For 9 crystals that contain selenium, the band gap, volume per atom and effective electron mass were calculated with r2SCAN using VASP, and the results are gathered in the following table.

| crystal | structure | band gap (eV) | volume per atom (Å³) | electron mass (mₑ) |
|---|---|---|---|---|
| MgZn5Se3S3 | P3m1 | 2.18 | 21.665 | 0.18 |
| Cd5TeSe2S2 | I-4m2 | 0.92 | 28.618 | 0.11 |
| ScAg3Bi2Se6 | P-3m1 | 0.88 | 23.887 | 0.16 |
| Zn6TeSe3S2 | P3m1 | 0.82 | 22.580 | 0.15 |
| SrMoSe4 | I4_1/a | 0.54 | 30.071 | 0.80 |
| GeSe2 | P4_12_12 | 1.36 | 27.901 | 0.57 |
| Sn2SeS3 | C2 | 2.14 | 29.834 | 0.35 |
| HfTiSe4 | P2_1 | 0.32 | 22.129 | 0.76 |
| In2Se3 | P6_1 | 1.55 | 29.904 | 0.16 |

In this table, the band gap and the effective electron mass do not appear to be related in any clear way.

The calculations do not indicate whether every crystal listed here can be made, and some of them are so far known only on paper.